Density and lattice parameter a of crystals of space group I-42m that contain nitrogen

Calculated values only: density and lattice parameter a of 11 crystals of space group I-42m that contain nitrogen, obtained with UPET at the PET-MAD-S 1.6 level. Mean atomic masses come from the formulas, not from the calculations.

```
crystal     density (g/cm³)  mean atomic mass (u)   a (Å)
Ga3InN4               6.399                    48  4.6289
AlGaIn2N4             6.074                    48  4.6839
AlIn2BN4              5.947                    40  4.4470
AlIn2AsN4             5.764                    48  4.8474
YAlIn2N4              5.671                    50  4.9910
Ga4AsPN2              5.366                    52  5.0150
ScAlIn2N4             5.341                    45  4.8252
Al2GaInN4             5.181                    37  4.5574
Al2GaAsN4             4.559                    32  4.5237
CsKY2Cd2N4            4.380                    63  5.9621
Al2GaBN4              4.239                    24  4.2365
```

Between Al2GaBN4 (4.2365 Å) and CsKY2Cd2N4 (5.9621 Å) lies the whole spread of lattice parameter a in this table. Sorting by lattice parameter a puts the crystals roughly, but not strictly, in order of rising mean atomic mass. Not every pair fits. ScAlIn2N4 has 4.8252 Å for the lattice parameter a and Ga3InN4 has 4.6289 Å, but the mean atomic mass of ScAlIn2N4 (45 u) is lower than that of Ga3InN4 (48 u). Splitting the table, the 8 crystals that contain aluminium give a mean lattice parameter a of 4.6390 Å, and the remaining ones 5.2020 Å.